Calculated density of states near the Fermi level and substitution energy of 12 rhenium-doped crystals are given below. Method: r2SCAN. Program: VASP.

| crystal | crystal structure | defect | DOS within 0.4 eV of the Fermi level (states/eV per atom) | substitution energy (eV) |
|---|---|---|---|---|
| AlRu | CsCl type | Re-doped, cell of 32 atoms | 0.65 | 0.9 |
| Mn2Al | I4/mmm | Re-doped, cell of 27 atoms | 0.77 | −0.2 |
| Ta | bcc | Re-doped, cell of 32 atoms | 1.19 | −1.1 |
| MoN | P6_3mc | Re-doped, cell of 32 atoms | 0.35 | 1.5 |
| NbN | WC type | Re-doped, cell of 36 atoms | 0.12 | 3.3 |
| HfN | rock salt | Re-doped, cell of 32 atoms | 0.30 | 4.9 |
| MoP | WC type | Re-doped, cell of 36 atoms | 0.37 | 0.8 |
| CoSi2 | fluorite | Re-doped, cell of 24 atoms | 0.30 | 0.7 |
| Pd | fcc | Re-doped, cell of 27 atoms | 1.47 | 0.0 |
| WN | WC type | Re-doped, cell of 36 atoms | 0.41 | 0.7 |
| Ni | fcc | Re-doped, cell of 27 atoms | 1.19 | 0.5 |
| Mn3Al10 | P6_3/mmc | Re-doped, cell of 26 atoms | 0.39 | −0.2 |

Crystals with a higher density of states near the Fermi level mostly have a lower substitution energy. The tendency does not hold for Re-doped AlRu and Re-doped CoSi2. Although the density of states near the Fermi level of Re-doped AlRu (0.65 states/eV per atom) is higher than that of Re-doped CoSi2 (0.30 states/eV per atom), its substitution energy (0.9 eV) is higher than that of Re-doped CoSi2 (0.7 eV). Likewise, Re-doped Ni has a higher density of states near the Fermi level than Re-doped Mn3Al10 (1.19 states/eV per atom against 0.39 states/eV per atom) and still a higher substitution energy (0.5 eV against −0.2 eV). All defects are neutral, and their energies are for atom exchange with the pure elements.